### Computed longitudinal speed of sound, c-axis Drude plasma energy and Young's modulus for a set of crystals of three elements

The following values of longitudinal speed of sound, c-axis Drude plasma energy and Young's modulus for 10 crystals of three elements are calculated, not measured. The calculations used PBEsol as implemented in the unnamed plane-wave code.

| crystal | longitudinal speed of sound (km/s) | c-axis Drude plasma energy (eV) | Young's modulus (GPa) |
|---|---|---|---|
| WMoC (I-4m2) | 6.57 | 4.43 | 480 |
| ZrMoSi2 (R-3m) | 5.91 | 2.49 | 119 |
| ZrCu2Si2 (I4/mmm) | 6.32 | 2.99 | 196 |
| TiMoC (I-4m2) | 7.15 | 2.98 | 266 |
| Cu2PtRh (I-4m2) | 4.83 | 3.46 | 190 |
| Sc2GaAg (P4/mmm) | 4.91 | 4.24 | 101 |
| TaNbC2 (P-4m2) | 6.05 | 5.55 | 203 |
| Ta2WMo3 (P4/mmm) | 5.39 | 7.05 | 300 |
| BaAlGe (P-6m2) | 4.49 | 2.47 | 87 |
| TiIr2W (P4/mmm) | 5.16 | 6.18 | 330 |

The c-axis Drude plasma energy ranges from 2.47 eV for BaAlGe to 7.05 eV for Ta2WMo3. Crystals with a higher Young's modulus generally have a higher c-axis Drude plasma energy as well, though not without exception. The tendency does not hold for TiMoC and Sc2GaAg. Although TiMoC has a higher Young's modulus (266 GPa, against 101 GPa for Sc2GaAg), its c-axis Drude plasma energy of 2.98 eV is lower than the 4.24 eV of Sc2GaAg. WMoC and Ta2WMo3 also run against the trend: WMoC has the higher Young's modulus (480 GPa against 300 GPa), yet its c-axis Drude plasma energy of 4.43 eV is lower than that of Ta2WMo3 (7.05 eV). The 3 crystals that contain tungsten have a mean c-axis Drude plasma energy of 5.89 eV. For the remainder the mean is 3.45 eV.